Below are the transverse speed of sound, lattice parameter c and volume per atom of 9 crystals of the NiAs type. Each value comes from an HSE06 calculation carried out in the unnamed plane-wave code.

```
crystal	transverse speed of sound (km/s)	c (Å)	volume per atom (Å³)
AuSi	1.4	5.4737	17.9
PtPb	1.5	5.5118	22.0
PdPb	1.4	5.5625	21.9
AuPb	1.1	5.6254	25.4
MoC	5.1	5.6704	10.2
RhPb	1.8	5.8343	20.3
SrO	3.1	6.1961	16.9
MoP	4.8	6.3992	14.1
MoAs	3.9	6.6888	15.8
```

Crystals with a larger volume per atom tend to have a lower transverse speed of sound. PtPb and AuSi provide a counterexample. The volume per atom of PtPb is larger (22.0 Å³ against 17.9 Å³), but the transverse speed of sound of PtPb is higher (1.5 km/s against 1.4 km/s).